**Calculated change in volume per atom, density of states near the Fermi level and distance to the site's neighbours for point defects in crystals that contain silicon**

Calculated change in volume per atom, density of states near the Fermi level and distance to the site's neighbours of 12 point defects in crystals that contain silicon (LDA, CP2K).

\begin{tabular}{lrrrrr}
\hline
crystal & crystal structure & defect & change in volume (\%) & DOS within 0.4 eV of the Fermi level (states/eV per atom) & mean distance to neighbours (Å) \\
\hline
NaAlSi & P4/nmm & 12.5\% Mg & -1.708 & 0.19 & 3.2395 \\
Si3C & P-4m2 & 8.33\% P, +1.2\% biaxial strain in the (001) plane & -1.409 & 0.14 & 2.2775 \\
Si3Ge4Sn & P3m1 & Al-doped, cell of 32 atoms & -1.283 & 0.08 & 2.4036 \\
Si3Ge4C & P3m1 & Ga-doped, cell of 32 atoms & 0.016 & 0.11 & 2.3053 \\
Si7Sn3 & R3m & 4.76\% As & 0.352 & 0.12 & 2.4931 \\
Ti3NiSi4 & Pm & 12.5\% Ge & 0.500 & 0.50 & 2.5942 \\
Si5Sn3 & P3m1 & Mg-doped, cell of 32 atoms & 1.219 & 0.14 & 2.6532 \\
TiMoSi2 & Pmn2\_1 & 12.5\% Zr & 1.376 & 0.58 & 2.6539 \\
CoNi3Si8 & Pmmm & Cu-doped, cell of 24 atoms & 1.823 & 0.24 & 2.3599 \\
Ti2SiGe & Pmma & 12.5\% Sb & 1.858 & 0.70 & 2.6824 \\
Si2GeC & P6\_3mc & 25\% Ga & 2.711 & 0.14 & 2.0282 \\
Si3GeC2 & Imm2 & 25\% B & 3.758 & 0.07 & 1.9577 \\
\hline
\end{tabular}

Density of states near the Fermi level and distance to the site's neighbours tend to rise together. Compared with Al-doped Si3Ge4Sn, Si2GeC with 25% Ga has the higher density of states near the Fermi level (0.14 states/eV per atom against 0.08 states/eV per atom), yet its distance to the site's neighbours of 2.0282 Å is smaller than the 2.4036 Å of Al-doped Si3Ge4Sn. The 3 crystals that contain titanium have a mean density of states near the Fermi level of 0.59 states/eV per atom, the others one of 0.14 states/eV per atom.